Listed are 7 crystals of space group Pmm2 with their effective electron mass and effective hole mass, as calculated by PBE in SIESTA. All calculations were performed on structures relaxed with r2SCAN. Mean atomic masses were determined from the formulae and are not outputs of the calculations.

<table>
<tr><th>crystal</th><th>electron mass (mₑ)</th><th>hole mass (mₑ)</th><th>mean atomic mass (u)</th></tr>
<tr><td>MnCd3Se4</td><td>0.12</td><td>0.31</td><td>88.51</td></tr>
<tr><td>Mg3Zn2Cd3O8</td><td>0.20</td><td>1.97</td><td>41.81</td></tr>
<tr><td>TaNbS5</td><td>1.01</td><td>1.73</td><td>62.02</td></tr>
<tr><td>TaNbSe5</td><td>1.07</td><td>0.90</td><td>95.53</td></tr>
<tr><td>TaNbO5</td><td>0.66</td><td>2.04</td><td>50.55</td></tr>
<tr><td>MnCd3Te4</td><td>0.13</td><td>0.26</td><td>112.82</td></tr>
<tr><td>MnCd3S4</td><td>0.20</td><td>0.53</td><td>65.05</td></tr>
</table>

At the ends of the range of the effective hole mass stand TaNbO5 (2.04 mₑ) and MnCd3Te4 (0.26 mₑ). The mean atomic mass and the effective hole mass tend to move in opposite directions, a higher mean atomic mass usually being accompanied by a smaller effective hole mass. An exception is seen for TaNbSe5 and MnCd3Se4: TaNbSe5 has the higher mean atomic mass of the two (95.53 u against 88.51 u), yet its effective hole mass is larger (0.90 mₑ against 0.31 mₑ). With one element moved down its group and the rest kept, the effective hole mass drops step by step (MnCd3S4 0.53 mₑ, MnCd3Se4 0.31 mₑ, MnCd3Te4 0.26 mₑ).